This table collects calculated formation energy, minimum direct gap and volume per atom for 7 crystals of four elements. The calculations were carried out in Quantum ESPRESSO 7.5 with PBE. The mean atomic mass is fixed by the formula, so it is not one of the calculated results.

| crystal | mean atomic mass (u) | formation energy (eV/atom) | minimum direct gap (eV) | volume per atom (Å³) |
|---|---|---|---|---|
| BaSr2Zr3O9 (Cmmm) | 48.7 | −3.26 | 3.532 | 14.730 |
| NaGaSi2O6 (C2/c) | 24.5 | −2.43 | 4.250 | 10.902 |
| Cs2BaPbBr6 (P4/mmm) | 109.0 | −1.74 | 2.410 | 47.230 |
| Sc3AlGaN5 (Imm2) | 30.2 | −1.34 | 1.109 | 10.577 |
| CsRbPtCl6 (F-43m) | 69.6 | −1.31 | 1.938 | 31.193 |
| Mg3TeSeS (Imm2) | 51.9 | −1.15 | 2.017 | 27.808 |
| Na2Mn2AsP (P4mm) | 43.6 | −0.47 | 0.495 | 19.147 |

The data suggest that the volume per atom tends to increase with the mean atomic mass, even if not every crystal follows this. One exception concerns BaSr2Zr3O9 and Na2Mn2AsP. The mean atomic mass is higher for BaSr2Zr3O9 (48.7 u) than for Na2Mn2AsP (43.6 u), while the volume per atom of BaSr2Zr3O9, at 14.730 Å³, is smaller than that of Na2Mn2AsP, at 19.147 Å³. The volume per atom is largest for Cs2BaPbBr6, at 47.230 Å³, and smallest for Sc3AlGaN5, at 10.577 Å³.